### Calculated longitudinal speed of sound and formation energy of crystals that contain cadmium

Below, 9 crystals that contain cadmium are listed together with their longitudinal speed of sound and formation energy. All values were obtained from calculations with PET-MAD-S 1.6+D3(BJ) in UPET 0.3.1.

| crystal | structure | longitudinal speed of sound (km/s) | formation energy (eV/atom) |
|---|---|---|---|
| Cd4HgTe3Se2 | R3m | 3.1 | −0.53 |
| Cd2CuAg3Ge2Te8 | C2 | 3.3 | −0.19 |
| CdCu4HgSn2Te8 | Amm2 | 3.3 | −0.21 |
| Zn2Cd4Te3S3 | C2 | 3.7 | −0.69 |
| AlCd2AgSe4 | I-42m | 3.8 | −0.73 |
| Cd6SeS5 | P3m1 | 4.0 | −0.83 |
| Zn3CdSeS3 | P3m1 | 4.7 | −0.94 |
| ZnCdGeS4 | Imma | 5.0 | −0.61 |
| Ga2CdS4 | spinel | 5.2 | −0.82 |

With −0.19 eV/atom, the formation energy of Cd2CuAg3Ge2Te8 is the highest in the table. That of Zn3CdSeS3, −0.94 eV/atom, is the lowest. As a rule, crystals whose longitudinal speed of sound is higher have a lower formation energy. An exception is formed by ZnCdGeS4 and AlCd2AgSe4: ZnCdGeS4 has the higher longitudinal speed of sound (5.0 km/s against 3.8 km/s), yet its formation energy is higher (−0.61 eV/atom against −0.73 eV/atom).